**Crystals of space group I4/mmm: density and volume per atom**

Here are 16 crystals of space group I4/mmm, each with its density and volume per atom. The numbers come from calculations with PBE, run in VASP.

```
crystal   density (g/cm³)  volume per atom (Å³)
Tb2N                  9.5                  19.3
Be3CdSe4              5.4                  17.5
Be4Se3                3.8                  17.0
MgO                   3.5                   9.6
TiH5                  2.7                   5.4
As3F                  6.1                  16.5
PbSe2I2               5.9                  34.7
Ti3W                  8.2                  16.6
Si6Ge                 3.3                  17.5
Hf                   13.2                  22.4
HfSi3                 6.9                  15.8
GaSn3                 6.8                  26.1
Cu2Rh                10.0                  12.8
SbO6                  3.7                  14.1
CuGe2                 6.8                  17.0
Os3Bi                19.6                  16.5
```

Of all the crystals here, PbSe2I2 has the largest volume per atom, at 34.7 Å³. TiH5 has the smallest, at 5.4 Å³. The density and the volume per atom do not follow each other in any obvious way.

Every density here comes from one relation. It is the mean atomic mass, in u, over the volume per atom, in Å³. Multiplying by 1.6605 gives g/cm³. Split the table in two. The 3 crystals that contain selenium average 23.1 Å³ in volume per atom, and the remaining ones average 16.1 Å³.